Calculated density of states near the Fermi level and Fermi velocity for 6 crystals that contain titanium (revPBE, Elk 10.4.9). Before these runs the structures were relaxed with a different method, PBE. The column of mean atomic mass was worked out from the formulae, not calculated.

| crystal | structure | DOS within 0.2 eV of the Fermi level (states/eV per atom) | mean Fermi velocity (×10⁵ m/s) | mean atomic mass (u) |
|---|---|---|---|---|
| TiRu | CsCl type | 0.270 | 6.329 | 74.47 |
| TiN | rock salt | 0.424 | 7.031 | 30.94 |
| TiAl2Ag | P4/mmm | 0.495 | 4.490 | 52.43 |
| TiAlNi2 | Heusler | 0.876 | 3.033 | 48.06 |
| TiCu | WC type | 1.173 | 2.738 | 55.71 |
| TiCu | CsCl type | 1.932 | 1.916 | 55.71 |

Where the density of states near the Fermi level is higher, the Fermi velocity tends to be lower. The trend fails for TiN and TiRu. Although the density of states near the Fermi level of TiN is higher (0.424 states/eV per atom, against 0.270 states/eV per atom), its Fermi velocity is higher, at 7.031 ×10⁵ m/s against 6.329 ×10⁵ m/s. The highest Fermi velocity in the table is that of TiN (7.031 ×10⁵ m/s), the lowest that of TiCu (CsCl type) (1.916 ×10⁵ m/s).